The table holds minimum optical phonon frequency, formation energy and maximum zone-centre phonon frequency without LO shift for 8 crystals that contain silicon. The values come from PET-MAD-S 1.6+D3(BJ) calculations run in UPET.

| crystal | structure | min. optical phonon at Γ (cm⁻¹) | formation energy (eV/atom) | max. phonon at Γ, no LO shift (cm⁻¹) |
|---|---|---|---|---|
| SiGeN2 | R3m | 149.5 | −0.591 | 958.84 |
| SiPbN2 | R3m | 128.8 | −0.261 | 947.46 |
| TiSi4C5 | R3m | 121.2 | −0.303 | 902.59 |
| SiPbP2 | R3m | 65.9 | 0.008 | 517.00 |
| MoSiN2F4 | Amm2 | 56.3 | −2.055 | 1235.16 |
| SiSe2 | Ibam | 51.8 | −0.498 | 510.09 |
| SiPbAs2 | R3m | 47.4 | 0.027 | 441.19 |
| Zr3Si3N8 | P-6 | −225.0 | −1.326 | 995.16 |

The highest formation energy in the table belongs to SiPbAs2 (0.027 eV/atom), the lowest to MoSiN2F4 (−2.055 eV/atom). As a rule, a higher maximum zone-centre phonon frequency without LO shift goes with a lower formation energy, though not in every case.

SiPbN2 and SiSe2 do not fit. The maximum zone-centre phonon frequency without LO shift is higher for SiPbN2 (947.46 cm⁻¹ against 510.09 cm⁻¹), while the formation energy of SiPbN2 is higher (−0.261 eV/atom against −0.498 eV/atom). For the 3 crystals that contain lead, the mean formation energy is −0.075 eV/atom, against −0.955 eV/atom for the others. Going down the group, each step raises the formation energy: SiPbN2 −0.261 eV/atom, SiPbP2 0.008 eV/atom, SiPbAs2 0.027 eV/atom. A negative value in the phonon column marks an imaginary frequency. The structure in this form is therefore not stable.